**Crystals that contain niobium: density of states near the Fermi level, formation energy and density**

PBE calculations in VASP supply the density of states near the Fermi level, formation energy and density for the 9 crystals that contain niobium of this table.

```
crystal             DOS within 0.2 eV of the Fermi level (states/eV per atom)  formation energy (eV/atom)  density (g/cm³)
NbV2CN2 (Pm)                                                             0.25                      -0.749            6.251
Nb3B2 (P4/mbm)                                                           0.29                      -0.665            7.840
Nb2S5 (I4/mmm)                                                           0.45                      -0.514            2.376
NbNiRuSi2 (I-4m2)                                                        0.57                      -0.497            7.308
TaNbS5 (Pm)                                                              0.57                      -0.608            4.165
TiNbO4 (I-4m2)                                                           0.59                      -2.802            4.507
NbIn7 (Im-3m)                                                            0.86                       0.214            7.611
Nb3Ni (Cu3Au type)                                                       1.45                       0.090            8.529
Ti5Nb (Pmmm)                                                             1.74                       0.083            5.276
```

At 0.214 eV/atom, the formation energy of NbIn7 is the highest in the table. That of TiNbO4, at -2.802 eV/atom, is the lowest. Crystals with a higher density of states near the Fermi level tend to have a higher formation energy, though not in every case. Compared with Nb2S5, TiNbO4 has the higher density of states near the Fermi level (0.59 states/eV per atom against 0.45 states/eV per atom) and still the lower formation energy (-2.802 eV/atom against -0.514 eV/atom).